# Calculated band gap, density and mean nearest-neighbour distance of crystals that contain indium

The table below gives the band gap, density and mean nearest-neighbour distance for 11 crystals that contain indium. All values were obtained from SCAN calculations carried out in VASP.

| crystal | structure | band gap (eV) | density (g/cm³) | mean nearest-neighbour distance (Å) |
|---|---|---|---|---|
| ScIn3O6 | Pc | 2.42 | 6.669 | 2.1157 |
| ScInN2 | P-4m2 | 1.56 | 5.184 | 2.1216 |
| AlInSe3 | Cm | 1.07 | 5.147 | 2.5130 |
| Li2InPb | P4/mmm | 0.00 | 6.827 | 2.9841 |
| AlGaIn2P4 | P-4m2 | 1.70 | 4.110 | 2.4197 |
| AlGaInAs3 | Imm2 | 0.81 | 4.934 | 2.4894 |
| InSb | zinc blende | 0.00 | 5.651 | 2.8262 |
| InTe | rock salt | 0.00 | 6.702 | 3.1083 |
| La3InN | Pm-3m | 0.00 | 6.750 | 2.7720 |
| InN | wurtzite | 0.00 | 6.872 | 2.1607 |
| InGe | CsCl type | 0.00 | 7.099 | 3.0538 |

The mean nearest-neighbour distance ranges from 2.1157 Å for ScIn3O6 to 3.1083 Å for InTe. In general, the mean nearest-neighbour distance decreases as the band gap increases, so that a larger band gap mostly goes with a smaller mean nearest-neighbour distance. For AlInSe3 and InN the trend is reversed: AlInSe3 has the larger band gap of the two (1.07 eV against 0.00 eV), while its mean nearest-neighbour distance is larger (2.5130 Å against 2.1607 Å).